The following values of mean nearest-neighbour distance and density of states near the Fermi level were obtained from r2SCAN calculations in the unnamed code for 10 crystals of two elements. The mean atomic mass follows from the chemical formula alone and is not a result of the calculations.

| crystal | structure | mean atomic mass (u) | mean nearest-neighbour distance (Å) | DOS within 0.2 eV of the Fermi level (states/eV per atom) |
|---|---|---|---|---|
| TaAu | P4/mmm | 188.96 | 2.885 | 0.61 |
| SiSn3 | I-42d | 96.05 | 2.839 | 0.48 |
| TaN | rock salt | 97.48 | 2.198 | 0.40 |
| Mg2Ge3 | C2/m | 53.30 | 2.863 | 0.38 |
| AlAs | rock salt | 50.95 | 2.630 | 0.35 |
| CoSi2 | fluorite | 38.37 | 2.301 | 0.32 |
| AlSb | NiAs type | 74.37 | 2.861 | 0.31 |
| TiSe2 | I4_1/amd | 68.60 | 2.520 | 0.23 |
| TiN | R3m | 30.94 | 2.092 | 0.19 |
| Si3C | R3m | 24.07 | 2.023 | 0.16 |

The largest mean nearest-neighbour distance in the table belongs to TaAu, at 2.885 Å, and the smallest to Si3C, at 2.023 Å. The table shows a tendency for the mean nearest-neighbour distance to be larger in crystals whose density of states near the Fermi level is higher. An exception is found in TaN and AlSb: although the density of states near the Fermi level of TaN is higher (0.40 states/eV per atom against 0.31 states/eV per atom), its mean nearest-neighbour distance is smaller than that of AlSb (2.198 Å against 2.861 Å).